Calculated values of volume per atom and density for crystals of space group I4/mmm

For 7 crystals of space group I4/mmm, we calculated the volume per atom and density with r2SCAN+rVV10, using VASP 6.6.1. The results are given below.

| crystal | volume per atom (Å³) | density (g/cm³) |
|---|---|---|
| SrRu2As2 | 19.57 | 7.458 |
| Nb | 18.19 | 8.482 |
| NbAu2 | 17.31 | 15.572 |
| CaC2 | 15.79 | 2.247 |
| Al2Ir | 14.09 | 9.672 |
| Cu2Ag | 13.30 | 9.778 |
| Ti2CO2 | 12.58 | 3.690 |

Of the crystals in the table, NbAu2 has the highest density (15.572 g/cm³) and CaC2 the lowest density (2.247 g/cm³). In this table, the volume per atom and the density vary largely independently of each other. The density is obtained as mean atomic mass over volume per atom. For masses in u and volumes in Å³, the factor 1.6605 converts the result to g/cm³.